Here are 7 lead vacancies, each with its maximum shift of a host atom and outward shift of the neighbours. The numbers come from calculations with SevenNet-0, run in SevenNet.

| crystal | crystal structure | defect | max. shift of a host atom (Å) | mean outward shift of neighbours (Å) |
|---|---|---|---|---|
| PbTe | rock salt | Pb vacancy, cell of 31 atoms | 0.049 | 0.0 |
| Ta6InPb | Pm-3 | Pb vacancy, cell of 31 atoms | 0.057 | -0.1 |
| PbSe | rock salt | Pb vacancy, cell of 31 atoms | 0.068 | 0.0 |
| Pb2SeS | P2/m | Pb vacancy (site 2 of 4), cell of 23 atoms | 0.181 | 0.1 |
| Pb2TeSe | Pm | Pb vacancy (site 1 of 6), cell of 23 atoms | 0.194 | 0.1 |
| TiPbSO2 | P4mm | Pb vacancy, cell of 29 atoms | 0.240 | 0.1 |
| Ge7Pb | P3m1 | Pb vacancy, cell of 31 atoms | 0.828 | -0.6 |

Sorting the crystals by outward shift of the neighbours does not sort them by maximum shift of a host atom in any recognisable way. The maximum shift of a host atom is largest for the Pb vacancy in Ge7Pb (0.828 Å) and smallest for the Pb vacancy in PbTe (0.049 Å).